The table lists density of states near the Fermi level and net spin moment per atom for 13 crystals that contain fluorine. All values were calculated with PBEsol in Quantum ESPRESSO.

| crystal | DOS within 0.2 eV of the Fermi level (states/eV per atom) | net moment per atom (μB) |
|---|---|---|
| VInAgF6 (F-43m) | 0.91 | 0.1 |
| VF2 (fluorite) | 0.65 | 1.0 |
| VCuBr2F (P2/m) | 0.54 | 0.6 |
| K2MnCuF6 (Fm-3m) | 0.17 | 0.4 |
| Cs2InCoF6 (Fm-3m) | 0.86 | 0.2 |
| ZrFeF6 (Fm-3m) | 0.78 | 0.5 |
| ZnCuF4 (Cmmm) | 0.45 | 0.2 |
| Cs2CuF6 (Fm-3m) | 0.60 | 0.1 |
| LiCu2F6 (P321) | 0.46 | 0.1 |
| Ba2Fe2S2OF2 (I4/mmm) | 0.42 | 0.9 |
| Rb2MnAgF6 (Fm-3m) | 0.21 | 0.4 |
| Mn2NF (R-3m) | 0.74 | 1.0 |
| FeNiF4 (Cmmm) | 0.64 | 1.0 |

The net spin moment per atom does not follow the density of states near the Fermi level in any clear way here. Averaged over the 3 crystals that contain manganese, the density of states near the Fermi level is 0.37 states/eV per atom. Averaged over the others, it is 0.63 states/eV per atom.

Not every crystal listed here is known to be makeable. Some exist only as calculated structures.